# Table of Debye temperature, Grüneisen parameter and elastic constant C44 for crystals that contain phosphorus

Listed here are 6 crystals that contain phosphorus with their Debye temperature, Grüneisen parameter and elastic constant C44. These are calculated values, obtained with PET-OMAD-S in UPET, not measurements.

```
crystal,structure,elastic Debye temperature (K),Grüneisen parameter at 300 K,C44 (GPa)
In4BiP3,P-43m,222.74,0.7,31
K4ZnP2,R-3m,208.78,1.2,5
GaIn2P3,I-4m2,315.56,0.6,45
ZnGeP2,I-42d,409.03,0.6,60
SrCuP,P6_3/mmc,375.09,1.0,42
ZnSnP2,I-42d,330.10,0.6,48
```

The elastic constant C44 and the Grüneisen parameter tend to run in opposite directions here. Where the elastic constant C44 is higher, the Grüneisen parameter is mostly smaller. Compare SrCuP with In4BiP3: the elastic constant C44 of SrCuP is higher (42 GPa against 31 GPa), while its Grüneisen parameter is larger (1.0 against 0.7). This runs against the tendency.